This page collects calculated values of lattice parameter a, minimum direct gap and density for 8 crystals of space group P3m1. All calculations were carried out in GPAW with r2SCAN+D3(BJ).

| crystal | a (Å) | minimum direct gap (eV) | density (g/cm³) |
|---|---|---|---|
| Mg2BrCl3 | 3.6737 | 5.491 | 2.829 |
| Al2AsP | 3.9209 | 2.504 | 3.092 |
| Ga3As2P | 3.9497 | 1.392 | 4.953 |
| Ga2AsP | 3.9136 | 1.337 | 4.758 |
| Al3SbAs2 | 4.1137 | 1.298 | 3.955 |
| Ga6In2Se5S3 | 3.7509 | 1.146 | 4.819 |
| GaBi5Te5Se4 | 4.2174 | 0.693 | 7.436 |
| In2AsP | 4.2117 | 0.622 | 5.238 |

Crystals with a larger minimum direct gap tend to have a lower density, although the trend is not without exceptions. The trend does not hold for Ga3As2P and Al3SbAs2. Although the minimum direct gap of Ga3As2P is larger (1.392 eV compared with 1.298 eV), its density of 4.953 g/cm³ is higher than the 3.955 g/cm³ of Al3SbAs2.

The minimum direct gaps range from 0.622 eV for In2AsP to 5.491 eV for Mg2BrCl3. Going down the group, the minimum direct gap falls with every step (Al2AsP 2.504 eV, Ga2AsP 1.337 eV, In2AsP 0.622 eV).